Values of Young's modulus, elastic constant C11 and transverse speed of sound calculated for crystals that contain sodium

Calculated values of Young's modulus, elastic constant C11 and transverse speed of sound for 9 crystals that contain sodium are collected in the table. All calculations used PET-OMAD-S and were run in UPET 0.3.1.

| crystal | Young's modulus (GPa) | C11 (GPa) | transverse speed of sound (km/s) |
|---|---|---|---|
| Na2HfMoO6 (R3) | 160.03 | 225.1 | 3.3 |
| Na3P (P6_3/mmc) | 36.58 | 48.0 | 2.9 |
| NaLiS (half-Heusler) | 32.02 | 72.0 | 2.6 |
| NaAsF6 (Fm-3m) | 22.64 | 50.3 | 1.8 |
| NaGaSnS4 (I-4) | 19.70 | 39.0 | 1.5 |
| NaCdSb (P4/nmm) | 32.17 | 61.3 | 1.5 |
| Na3SbSe4 (I-43m) | 18.77 | 35.6 | 1.3 |
| NaPt4Sb2 (R-3m) | 44.35 | 189.6 | 1.1 |
| BaNa2 (P6_3/mmc) | 4.42 | 9.3 | 0.8 |

Ordered by Young's modulus, the crystals fall roughly into the same order of elastic constant C11. Compared with NaLiS, Na3P has a higher Young's modulus (36.58 GPa against 32.02 GPa) but a lower elastic constant C11 (48.0 GPa against 72.0 GPa), contrary to the trend. At the top of the elastic constant C11 scale stands Na2HfMoO6 with 225.1 GPa, at the bottom BaNa2 with 9.3 GPa.